Data for crystals of space group C2/m that contain nitrogen: mean nearest-neighbour distance, minimum optical phonon frequency, shear modulus and transverse speed of sound

In the table below, 7 crystals of space group C2/m that contain nitrogen are listed together with their mean nearest-neighbour distance, minimum optical phonon frequency, shear modulus and transverse speed of sound, which were calculated with SevenNet-l3i5+D3(BJ) using SevenNet.

| crystal | mean nearest-neighbour distance (Å) | min. optical phonon at Γ (cm⁻¹) | shear modulus (GPa) | transverse speed of sound (km/s) |
|---|---|---|---|---|
| YInN2 | 2.314 | 114.4 | 84.48 | 3.46 |
| YSc2In3N6 | 2.281 | 109.8 | 89.03 | 3.65 |
| YSc2In2N5 | 2.270 | 119.4 | 96.58 | 3.90 |
| ScInN2 | 2.276 | 109.1 | 99.55 | 3.92 |
| Sc4InN5 | 2.231 | 136.3 | 124.09 | 4.86 |
| YSc4N5 | 2.220 | 175.6 | 135.60 | 5.35 |
| Sc4AlN5 | 2.163 | 172.0 | 138.72 | 5.68 |

The largest mean nearest-neighbour distance in the table is found for YInN2 (2.314 Å), the smallest for Sc4AlN5 (2.163 Å). As a rule, the crystals with the larger mean nearest-neighbour distance are those with the lower shear modulus. ScInN2 and YSc2In2N5 run against this tendency. Although ScInN2 has the larger mean nearest-neighbour distance (2.276 Å, compared with 2.270 Å for YSc2In2N5), its shear modulus of 99.55 GPa is higher than the 96.58 GPa of YSc2In2N5.